### Minimum direct gap, lattice parameter c and shear modulus for crystals of space group P4_2/mnm

Each of the 8 crystals of space group P4_2/mnm below appears with its minimum direct gap, lattice parameter c and shear modulus, computed with PBE in VASP 6.6.1.

| crystal | minimum direct gap (eV) | c (Å) | shear modulus (GPa) |
|---|---|---|---|
| SnO2 | 0.63 | 3.243 | 84.20 |
| CoF2 | 0.63 | 3.210 | 30.11 |
| ZnO | 0.74 | 3.287 | 34.28 |
| NiF2 | 1.38 | 3.094 | 40.99 |
| MnF2 | 2.32 | 3.322 | 27.59 |
| ZrO2 | 3.57 | 3.266 | 92.71 |
| HfO2 | 3.90 | 3.224 | 104.44 |
| SiO2 | 5.01 | 2.693 | 201.61 |

In general, a higher shear modulus goes with a larger minimum direct gap in this table, though not in every case. This does not hold for SnO2 and MnF2. The shear modulus of SnO2 is higher (84.20 GPa against 27.59 GPa), while its minimum direct gap is smaller (0.63 eV against 2.32 eV). Averaged over the 5 crystals that contain oxygen, the shear modulus is 103.45 GPa, compared with 32.90 GPa for the rest.